Computed elastic constant C11 and estimated Vickers hardness for crystals that contain arsenic

For 10 crystals that contain arsenic, the elastic constant C11 and estimated Vickers hardness were calculated with MACE-MPA-0 using MACE 0.3.16, and the results are collected below.

```
crystal        structure  C11 (GPa)  estimated Vickers hardness (GPa)
B5Sb2AsP2            R3m      212.6                              8.78
In8AsP7               R3       87.4                              3.91
AlGa2As2N           P3m1      116.1                              5.01
InAs         zinc blende       67.8                              3.09
Ga5SbAs2P2           R3m      110.4                              5.00
GaIn2AsP2           P3m1      103.8                              4.10
Ga2In5As7            R3m       87.6                              3.31
Al4Ga3As3P4          R3m      149.4                              6.12
Ga3As2P            I-4m2      130.7                              5.80
Al2Ga6As7P          P3m1      119.7                              5.10
```

The elastic constant C11 is highest for B5Sb2AsP2, at 212.6 GPa, and lowest for InAs, at 67.8 GPa. Across the table, a higher elastic constant C11 and a higher estimated Vickers hardness generally occur together. Ga2In5As7 runs against this trend: its elastic constant C11 is higher than that of In8AsP7 (87.6 GPa against 87.4 GPa), yet its estimated Vickers hardness is lower (3.31 GPa against 3.91 GPa). For the 4 crystals that contain indium, the mean elastic constant C11 comes to 86.7 GPa. The other crystals average 139.8 GPa.